Crystals of space group P-3m1: calculated Fermi velocity and density of states near the Fermi level

Using CP2K 2026.2 at the PBEsol level, the Fermi velocity and density of states near the Fermi level were computed for 10 crystals of space group P-3m1, and the table below reports them. Before these calculations, the crystal structures had been relaxed with a different method, PBE. The mean atomic mass listed here is derived from the formula, not computed by the workflow.

| crystal | mean atomic mass (u) | mean Fermi velocity (×10⁵ m/s) | DOS within 0.2 eV of the Fermi level (states/eV per atom) |
|---|---|---|---|
| CuAuSn2 | 124.5 | 11.03 | 0.3 |
| ZnPtSn2 | 124.5 | 8.73 | 0.4 |
| CuAuSb2 | 126.0 | 8.14 | 0.4 |
| RuRe | 143.6 | 5.49 | 0.8 |
| TiWSe2 | 97.4 | 3.89 | 0.7 |
| WMoC2 | 76.0 | 3.86 | 0.3 |
| TiMoN2 | 43.0 | 3.64 | 0.3 |
| TiMoSe2 | 75.4 | 3.58 | 0.8 |
| Fe2Ni | 56.8 | 2.74 | 1.2 |
| CoPd | 82.7 | 1.51 | 3.2 |

Across the table, crystals with a higher Fermi velocity mostly have a higher mean atomic mass as well, although the link is not strict. Not every pair fits the tendency. The Fermi velocity of TiMoN2 (3.64 ×10⁵ m/s) is higher than that of CoPd (1.51 ×10⁵ m/s), but the mean atomic mass of TiMoN2, 43.0 u, is lower than the 82.7 u found for CoPd. Looking at the Fermi velocity column, CuAuSn2 stands at the top with 11.03 ×10⁵ m/s, whereas CoPd, at 1.51 ×10⁵ m/s, has the lowest Fermi velocity of the table.